The table covers 10 crystals that contain hafnium. For each one it lists the band gap, volume per atom and formation energy, as calculated in SIESTA with vdW-DF.

<table>
<tr><th>crystal</th><th>structure</th><th>band gap (eV)</th><th>volume per atom (Å³)</th><th>formation energy (eV/atom)</th></tr>
<tr><td>Zr3HfS8</td><td>P-4m2</td><td>0.9</td><td>21.79</td><td>−1.59</td></tr>
<tr><td>HfTaC2</td><td>P-4m2</td><td>0.0</td><td>15.33</td><td>−0.45</td></tr>
<tr><td>SrHfO3</td><td>I4/mcm</td><td>4.0</td><td>14.34</td><td>−3.69</td></tr>
<tr><td>CaHf2SnO6</td><td>Amm2</td><td>3.4</td><td>14.70</td><td>−3.21</td></tr>
<tr><td>HfSn3O8</td><td>P-42m</td><td>1.2</td><td>12.38</td><td>−2.00</td></tr>
<tr><td>HfWO5</td><td>I4mm</td><td>1.5</td><td>19.89</td><td>−2.77</td></tr>
<tr><td>CaHfAu8Sb4</td><td>C2/m</td><td>0.0</td><td>22.91</td><td>−0.09</td></tr>
<tr><td>Zr3HfO8</td><td>P-42m</td><td>4.1</td><td>11.91</td><td>−3.63</td></tr>
<tr><td>ScHf5</td><td>P-62m</td><td>0.0</td><td>23.01</td><td>−0.02</td></tr>
<tr><td>Sr2HfRuO6</td><td>I4/m</td><td>0.0</td><td>13.60</td><td>−2.88</td></tr>
</table>

A larger band gap usually goes with a lower formation energy in this table. This is a tendency, and it has exceptions. A counterexample is Zr3HfS8, which has a larger band gap than Sr2HfRuO6 (0.9 eV against 0.0 eV) and still a formation energy that is higher (−1.59 eV/atom against −2.88 eV/atom). Among the crystals that contain oxygen, of which there are 6, the formation energy averages −3.03 eV/atom. The rest of the table averages −0.54 eV/atom. The formation energy runs from −3.69 eV/atom for SrHfO3 up to −0.02 eV/atom for ScHf5.